### Crystals of space group R3 that contain oxygen: effective electron mass and band gap

The 14 crystals of space group R3 that contain oxygen in the table below were treated with mBJ in VASP 6.6.1, and their calculated effective electron mass and band gap are listed. Structural relaxation had been performed separately, using PBEsol, before the properties were calculated. It should be borne in mind that the mean atomic mass is determined by the formula and not by the calculations.

```
crystal     electron mass (mₑ)  mean atomic mass (u)  band gap (eV)
Zn2GePbO6                 0.30                    51            1.4
AlFeBi2O6                 3.42                    60            2.2
CdPO3                     0.92                    38            2.8
Li2BiAsO6                 0.75                    39            2.8
NaTiSnBiO6                0.64                    49            3.0
KNaNb2O6                  0.86                    34            3.1
TiZn2GeO6                 1.67                    35            3.3
AlIn3O6                   0.31                    47            3.6
ScAlIn2O6                 0.41                    40            4.5
Mg2SiSnO6                 0.49                    29            5.4
ScGa3O6                   0.42                    35            5.4
ScAl3O6                   3.66                    22            6.5
YAl3O6                    0.59                    27            6.8
LuAl3O6                   0.44                    35            7.1
```

The band gap broadly decreases as the mean atomic mass increases across the table. AlIn3O6 and CdPO3 depart from this pattern: with 47 u against 38 u, AlIn3O6 has the higher mean atomic mass, yet its band gap of 3.6 eV is larger than the 2.8 eV found for CdPO3. The same holds for ScAlIn2O6 relative to KNaNb2O6. Although the mean atomic mass of ScAlIn2O6 (40 u) is higher than that of KNaNb2O6 (34 u), the band gap of ScAlIn2O6 (4.5 eV) is larger than that of KNaNb2O6 (3.1 eV). The largest band gap in the table is that of LuAl3O6 (7.1 eV), and the smallest is that of Zn2GePbO6 (1.4 eV). Of the crystals in the table, 3 contain bismuth. Their mean band gap is 2.7 eV, whereas the remaining crystals average 4.5 eV.